Maximum gap near the Fermi level and defect formation energy for a set of point defects in crystals that contain niobium

Below are the maximum gap near the Fermi level and defect formation energy for 10 point defects in crystals that contain niobium, calculated with PBE as implemented in VASP.

| crystal | crystal structure | defect | max. gap near the Fermi level (eV) | defect formation energy (eV) |
|---|---|---|---|---|
| SrLi2Nb2O7 | Cmcm | Nb vacancy, cell of 23 atoms | 0.691 | 16.59 |
| TaNbAl2N4O2 | P1 | N vacancy (site 4 of 4), cell of 29 atoms | 1.529 | 4.08 |
| RbNbO3 | P4mm | Rb interstitial, cell of 31 atoms | 2.058 | 3.02 |
| Nb2O5 | C2/c | O vacancy (next to 2 Nb), cell of 27 atoms | 2.333 | 5.75 |
| LaYNb2O8 | C2 | O vacancy (site 1 of 4), cell of 23 atoms | 2.547 | 5.69 |
| Y2TaNbO8 | C2 | Nb-on-Y antisite (site 2 of 2), cell of 24 atoms | 2.753 | 5.48 |
| Ba2YNbO6 | Fm-3m | Y-on-Ba antisite, cell of 30 atoms | 2.922 | 2.20 |
| Na2TaNbO6 | R3 | Nb vacancy, cell of 39 atoms | 3.051 | 16.85 |
| Li16Nb2N8O | R-3 | F interstitial, cell of 28 atoms | 3.334 | -2.19 |
| Li2TaNbO6 | Amm2 | Li vacancy, cell of 29 atoms | 3.411 | 4.85 |

The Nb vacancy in Na2TaNbO6 has the highest defect formation energy in the table at 16.85 eV, while the F interstitial in Li16Nb2N8O has the lowest at -2.19 eV. There is no obvious connection between the maximum gap near the Fermi level and the defect formation energy across these crystals. Each defect is neutral, and its energy is computed for atoms exchanged with the pure elements.